Listed here are 10 carbon interstitials together with their defect formation energy and maximum shift of a host atom, each obtained from a PET-OMat-S calculation in UPET 0.3.1.

```
crystal,crystal structure,defect,defect formation energy (eV),max. shift of a host atom (Å)
IrO2,rutile,"C interstitial, cell of 25 atoms",3.83,0.896
C,diamond,"C interstitial, cell of 33 atoms",9.85,0.619
Ti2CN,R-3m,"C interstitial, cell of 29 atoms",5.39,0.606
TaNbVC3,P3m1,"C interstitial, cell of 25 atoms",4.92,0.558
CoTe2,Pnnm,"C interstitial, cell of 25 atoms",3.93,0.368
ZrTaC2,C2/m,"C interstitial, cell of 33 atoms",4.32,0.340
Zr2Al,I4/mcm,"C interstitial, cell of 25 atoms",-0.31,0.289
TaIr3,Cu3Au type,"C interstitial, cell of 33 atoms",2.01,0.073
Pd,hcp,"C interstitial, cell of 37 atoms",0.12,0.048
HfNbW2C3,R3m,"C interstitial, cell of 29 atoms",-0.07,0.041
```

The maximum shift of a host atom is largest for the C interstitial in IrO2 and smallest for the C interstitial in HfNbW2C3, with values of 0.896 Å and 0.041 Å. Taken as a whole, the table shows a tendency for the defect formation energy to be higher in crystals whose maximum shift of a host atom is larger. For the C interstitial in IrO2 (maximum shift of a host atom 0.896 Å, defect formation energy 3.83 eV) and the C interstitial in TaNbVC3 (maximum shift of a host atom 0.558 Å, defect formation energy 4.92 eV), the tendency fails: the larger maximum shift of a host atom belongs to the C interstitial in IrO2, yet its defect formation energy is lower. Defect energies are for neutral defects, with atoms exchanged with the pure elements.